# Table of Poisson's ratio, Young's modulus, longitudinal speed of sound and volume per atom: crystals of space group P4/mmm

The table gives Poisson's ratio, Young's modulus, longitudinal speed of sound and volume per atom for 14 crystals of space group P4/mmm, calculated with MACE-MPA-0 in MACE 0.3.16. Calculations of this kind do not establish that all of these crystals can be made. Some exist only on paper.

```
crystal     Poisson's ratio  Young's modulus (GPa)  longitudinal speed of sound (km/s)  volume per atom (Å³)
LaSn2Pb                0.32                     58                               3.129                  28.7
BaSr2PbO               0.22                     69                               3.653                  30.1
La4BiSbO4              0.31                     79                               4.030                  23.2
Sr2GaAgO4              0.33                     89                               4.941                  15.9
Ta2MnFe                0.32                    263                               5.223                  14.3
Zn2SO                  0.28                    127                               5.371                  13.2
CaSnSO2                0.25                    115                               5.650                  17.1
Fe9CoPd2               0.33                    185                               5.668                  12.6
Fe5Co4Pt               0.33                    216                               5.696                  12.2
Co7Cu                  0.29                    241                               5.935                  11.0
Ba2SrHf3O9             0.25                    243                               6.073                  14.6
Ru2SiGe                0.35                    263                               6.611                  13.2
Sr2ScTaO6              0.26                    222                               6.705                  13.7
MgTiAl2O6              0.25                    285                               9.435                   9.6
```

BaSr2PbO has the largest volume per atom in the table, 30.1 Å³. The smallest belongs to MgTiAl2O6, with 9.6 Å³. Where the volume per atom is larger, the longitudinal speed of sound is mostly lower.

The tendency fails for Sr2ScTaO6 and Fe5Co4Pt: volume per atom 13.7 Å³ against 12.2 Å³, longitudinal speed of sound 6.705 km/s against 5.696 km/s. The crystal with the larger volume per atom, Sr2ScTaO6, has the higher longitudinal speed of sound. Longitudinal speed of sound values of 6.073 km/s for Ba2SrHf3O9 and 5.371 km/s for Zn2SO give another exception: the longitudinal speed of sound of Ba2SrHf3O9 is higher, although its volume per atom is larger (14.6 Å³ against 13.2 Å³). The 3 crystals that contain cobalt have a mean volume per atom of 11.9 Å³, the others one of 17.6 Å³.